## Crystals that contain tellurium: density, band gap and mean nearest-neighbour distance

The following table contains the density, band gap and mean nearest-neighbour distance of 14 crystals that contain tellurium. None of the values are measured. They were obtained from calculations with rSCAN in VASP 6.6.1. While the other quantities were calculated, the mean atomic mass is obtained simply from the formula.

| crystal | density (g/cm³) | band gap (eV) | mean nearest-neighbour distance (Å) | mean atomic mass (u) |
|---|---|---|---|---|
| Zn2TeS (P3m1) | 5.04 | 0.691 | 2.415 | 72.60 |
| LiInTe2 (I-42d) | 4.69 | 1.866 | 2.779 | 94.24 |
| CsNaTe (P4/nmm) | 3.85 | 2.501 | 3.427 | 94.50 |
| LiSbTe2 (R-3m) | 5.54 | 0.960 | 3.054 | 95.97 |
| ZnTe (P6_422) | 6.18 | 0.936 | 2.692 | 96.49 |
| GeTe (R3m) | 5.90 | 0.599 | 2.816 | 100.11 |
| GeSb2Te2Se2 (R-3m) | 6.41 | 0.000 | 2.894 | 104.18 |
| Cd2TeSe (Amm2) | 6.47 | 0.000 | 2.746 | 107.85 |
| CdTe2 (Pa-3) | 6.45 | 0.695 | 2.853 | 122.54 |
| SnTe2 (Pa-3) | 5.64 | 0.000 | 2.921 | 124.64 |
| GeBiSbTe4 (I-4m2) | 6.62 | 0.000 | 3.036 | 130.54 |
| Hg5TeSeS3 (Imm2) | 7.58 | 0.000 | 2.629 | 130.57 |
| HgSnTeSe (Pmm2) | 7.47 | 0.000 | 2.838 | 131.47 |
| Hg2TeS (P3m1) | 7.55 | 0.000 | 2.642 | 140.21 |

As a rule, though not without exceptions, the crystals whose density is higher are also those whose mean atomic mass is higher. Not every pair follows this rule. With 6.41 g/cm³ against 5.64 g/cm³, GeSb2Te2Se2 has a higher density than SnTe2, but its mean atomic mass is lower: 104.18 u compared with 124.64 u. The lower density of SnTe2 compared with GeSb2Te2Se2 comes from the space its atoms occupy. The volume per atom is 36.69 Å³ for SnTe2 and 26.97 Å³ for GeSb2Te2Se2, which outweighs the heavier atoms of SnTe2. Of the crystals listed, 3 contain mercury. Their mean density is 7.53 g/cm³, while the mean for all others is 5.71 g/cm³.

Calculations of this kind do not show whether all of these crystals can be made, and some of them exist only on paper.